## Computed minimum direct gap and electron affinity of films with (11-20) faces

The following 6 films with (11-20) faces were calculated with WC. The program was GPAW 26.7.0. The table shows their minimum direct gap and electron affinity. The geometries were not relaxed with the same method. They had been relaxed with LDA in advance.

| crystal | crystal structure | film | minimum direct gap (eV) | electron affinity (eV) |
|---|---|---|---|---|
| Zn2AsBr(11-20) | R3m | 8.1 Å | 1.22 | 4.04 |
| Zn2TeSe(11-20) | P3m1 | 8.2 Å | 2.02 | 3.47 |
| Si2Ge3Sn(11-20) | P3m1 | 6.0 Å, H-capped | 1.48 | 3.08 |
| AlInAsP(11-20) | R3m | 8.1 Å | 1.67 | 4.02 |
| B3SbAsP(11-20) | P3m1 | 6.8 Å | 0.55 | 4.64 |
| ZnSiAsP(11-20) | R3m | 7.7 Å | 0.85 | 4.68 |

An inverse trend is visible. Crystals with a larger minimum direct gap mostly show a smaller electron affinity. Not every pair follows this. Zn2TeSe(11-20) has a minimum direct gap of 2.02 eV, and Si2Ge3Sn(11-20) one of 1.48 eV. The electron affinity of Zn2TeSe(11-20) is larger, however, at 3.47 eV compared with 3.08 eV. On average, the minimum direct gap is 1.02 eV for the 3 crystals that contain phosphorus, and 1.57 eV for the rest. Among these crystals, the minimum direct gap of Zn2TeSe(11-20) is largest, namely 2.02 eV. That of B3SbAsP(11-20) is smallest, namely 0.55 eV.